**Young's modulus and Debye temperature of crystals that contain nickel**

For 12 crystals that contain nickel, Young's modulus and Debye temperature were calculated with MACE-MPA-0, using MACE. The table gives the results.

```json
[
  {"crystal": "Mn3Co2NiSi6", "structure": "Cmmm", "Young's modulus (GPa)": 198, "elastic Debye temperature (K)": 533.2},
  {"crystal": "CoNi3", "structure": "Cmmm", "Young's modulus (GPa)": 273, "elastic Debye temperature (K)": 514.9},
  {"crystal": "MnFeNi6", "structure": "Pmm2", "Young's modulus (GPa)": 218, "elastic Debye temperature (K)": 464.1},
  {"crystal": "Co4NiCu3", "structure": "P2", "Young's modulus (GPa)": 215, "elastic Debye temperature (K)": 451.9},
  {"crystal": "FeCoNiPd", "structure": "Pmmm", "Young's modulus (GPa)": 233, "elastic Debye temperature (K)": 447.1},
  {"crystal": "CoNi2Pd", "structure": "P3m1", "Young's modulus (GPa)": 214, "elastic Debye temperature (K)": 421.0},
  {"crystal": "GdCo4Ni", "structure": "Cmmm", "Young's modulus (GPa)": 162, "elastic Debye temperature (K)": 361.6},
  {"crystal": "FeNi3Pt4", "structure": "P-4m2", "Young's modulus (GPa)": 219, "elastic Debye temperature (K)": 322.3},
  {"crystal": "HfZn5Ni", "structure": "P4/mmm", "Young's modulus (GPa)": 118, "elastic Debye temperature (K)": 307.1},
  {"crystal": "Al2Ni2CuAg5", "structure": "Pm", "Young's modulus (GPa)": 83, "elastic Debye temperature (K)": 258.3},
  {"crystal": "InNi2", "structure": "C2/m", "Young's modulus (GPa)": 84, "elastic Debye temperature (K)": 255.6},
  {"crystal": "LiNiSn2", "structure": "P-3m1", "Young's modulus (GPa)": 53, "elastic Debye temperature (K)": 223.1}
]
```

CoNi3 has the highest Young's modulus in the table, 273 GPa. LiNiSn2 has the lowest, 53 GPa. The table shows a tendency: a higher Debye temperature goes mostly with a higher Young's modulus. Against the trend, Mn3Co2NiSi6 has a higher Debye temperature than FeCoNiPd, 533.2 K against 447.1 K, and a Young's modulus that is lower, 198 GPa against 233 GPa. Split the table into the 6 crystals that contain cobalt and the rest. The mean Young's modulus is 216 GPa in the first group and 129 GPa in the second.